**Calculated ionisation energy, electron affinity and mean nearest-neighbour distance for films that contain arsenic**

We calculate the ionisation energy, electron affinity and mean nearest-neighbour distance of 9 films that contain arsenic with PBEsol, running Quantum ESPRESSO 7.5, and collect the results in this table.

| crystal | crystal structure | film | ionisation energy (eV) | electron affinity (eV) | mean nearest-neighbour distance (Å) |
|---|---|---|---|---|---|
| PdAs2O6(11-20) | P-31m | 7.4 Å | 6.5 | 6.440 | 1.8427 |
| Ga2AsN(11-20) | P3m1 | 3.6 Å | 5.3 | 3.279 | 1.9820 |
| Ga5As3P2(100) | Imm2 | 7.9 Å | 5.1 | 4.108 | 2.3668 |
| GaInAsP(11-20) | P3m1 | 8.1 Å | 5.2 | 3.817 | 2.4215 |
| Nb2AsP(010) | Imm2 | 3.4 Å | 4.9 | 4.865 | 2.4300 |
| Hg2AsI(11-20) | R3m | 9.0 Å | 5.2 | 3.945 | 2.5882 |
| Cd2AsBr(11-20) | P3m1 | 6.2 Å | 5.1 | 4.725 | 2.6689 |
| In2SbAs(010) | Cm | 13.4 Å | 4.7 | 4.164 | 2.6750 |
| BaCa2As2(100) | Cmc2_1 | 6.9 Å | 3.5 | 3.183 | 2.9348 |

The data show a tendency for the ionisation energy to fall as the mean nearest-neighbour distance rises, so crystals with a larger mean nearest-neighbour distance mostly show a lower ionisation energy. Hg2AsI(11-20) and Ga5As3P2(100) run against this tendency: Hg2AsI(11-20) has the larger mean nearest-neighbour distance (2.5882 Å against 2.3668 Å), yet its ionisation energy is higher (5.2 eV against 5.1 eV). PdAs2O6(11-20) shows the smallest mean nearest-neighbour distance (1.8427 Å), while BaCa2As2(100) shows the largest (2.9348 Å).